## Table of mean nearest-neighbour distance, formation energy and density, crystals that contain phosphorus

Below, 7 crystals that contain phosphorus with their mean nearest-neighbour distance, formation energy and density, each value calculated at the MACE-MPA-0 level in MACE 0.3.16.

\begin{tabular}{lrrrr}
\hline
crystal & structure & mean nearest-neighbour distance (Å) & formation energy (eV/atom) & density (g/cm³) \\
\hline
BiP & wurtzite & 2.77 & 0.2265 & 6.36 \\
AlIn2Sb2P & Imm2 & 2.64 & -0.1714 & 4.88 \\
In8SbAsP6 & Cm & 2.60 & -0.2022 & 4.82 \\
Al4InAs2P3 & Imm2 & 2.42 & -0.4945 & 3.40 \\
AlGa2InP4 & Pm & 2.41 & -0.4047 & 3.77 \\
CdNi3P & Pm-3m & 2.27 & -0.1157 & 7.20 \\
Ca3P2O8 & R-3m & 1.73 & -3.0266 & 3.34 \\
\hline
\end{tabular}

Formation energy tends to follow density: the entries with a higher density mostly show a higher formation energy. Compare CdNi3P with BiP: density 7.20 g/cm³ against 6.36 g/cm³, so CdNi3P has the higher density. Its formation energy, −0.1157 eV/atom, is still lower than the 0.2265 eV/atom of BiP. Formation energy ranges from −3.0266 eV/atom for Ca3P2O8 to 0.2265 eV/atom for BiP.